We calculate the mean nearest-neighbour distance and estimated Vickers hardness of 12 crystals that contain antimony with PET-MAD-S 1.6 in UPET and collect the values in the table below.

| crystal | mean nearest-neighbour distance (Å) | estimated Vickers hardness (GPa) |
|---|---|---|
| Al5Sb2P3 (Cm) | 2.4380 | 5.7 |
| Ga4Sb2AsP (Pm) | 2.4614 | 5.7 |
| Al3SbP2 (P3m1) | 2.4186 | 5.5 |
| GaIn3SbP3 (Pm) | 2.5076 | 4.4 |
| Ga2In2SbAsP2 (P3m1) | 2.4958 | 4.4 |
| Ga2In4Sb3AsP2 (P1) | 2.5303 | 4.3 |
| Al2GaIn2Sb3As2 (Pm) | 2.5989 | 4.1 |
| Ga5InSb6 (P3m1) | 2.6679 | 4.0 |
| In3SbP2 (C222) | 2.6121 | 4.0 |
| In3SbP2 (P3m1) | 2.5937 | 3.9 |
| In10SbAs6P3 (P1) | 2.6041 | 3.8 |
| In7Sb6As (R3m) | 2.7867 | 3.2 |

The table shows a tendency for the estimated Vickers hardness to decrease as the mean nearest-neighbour distance increases. Ga5InSb6 breaks the pattern relative to In10SbAs6P3. Its mean nearest-neighbour distance is larger (2.6679 Å against 2.6041 Å), and still its estimated Vickers hardness is higher (4.0 GPa against 3.8 GPa).